Calculated ionisation energy, minimum direct gap and electron affinity for films that contain zinc

Here are ionisation energy, minimum direct gap and electron affinity for 12 films that contain zinc. All values come from HSE06@PBE calculations run in GPAW 26.7.0. The crystal structures were relaxed beforehand with PBEsol.

```
crystal          crystal structure                     film  ionisation energy (eV)  minimum direct gap (eV)  electron affinity (eV)
MgZnTe2(11-20)                 R3m                   11.0 Å                    5.92                      2.7                    3.18
ZnCl2(110)                   I-42d                    5.8 Å                    8.38                      5.8                    2.58
ZnSnO3(001)                   C2/m                    5.9 Å                    8.97                      3.7                    5.42
ZnCd2SeS2(010)                Imm2                   12.1 Å                    6.38                      2.4                    3.98
ZnF2(110)                   rutile                   13.3 Å                   10.25                      5.5                    4.72
MgZn3S4(11-20)                P3m1                    7.7 Å                    7.05                      4.0                    3.04
ZnCdTeSe(11-20)               P3m1                    8.6 Å                    6.07                      2.5                    3.57
ZnTe(10-10)                 P6_422                    9.9 Å                    5.19                      1.6                    3.62
Zn2SeS(11-20)                 P3m1                    5.8 Å                    6.78                      3.6                    3.17
Zn3Se2O(110)                     –   12 Å, O at the surface                    5.84                      1.4                    4.44
Zn6Te5Se(100)                   C2                   12.7 Å                    5.70                      2.4                    3.25
Mg5ZnO6(100)                     –  13 Å, Mg at the surface                    6.47                      5.1                    1.56
```

The minimum direct gap runs from 1.4 eV for Zn3Se2O(110) up to 5.8 eV for ZnCl2(110). On the whole, crystals with a larger minimum direct gap also have a higher ionisation energy, though not every pair follows this. Not every pair follows it. For MgZnTe2(11-20) the minimum direct gap is 2.7 eV and for ZnCd2SeS2(010) it is 2.4 eV, but the ionisation energy of MgZnTe2(11-20) (5.92 eV) is lower than that of ZnCd2SeS2(010) (6.38 eV). Mean minimum direct gap: 2.3 eV for the 4 crystals that contain tellurium, 3.9 eV for all others.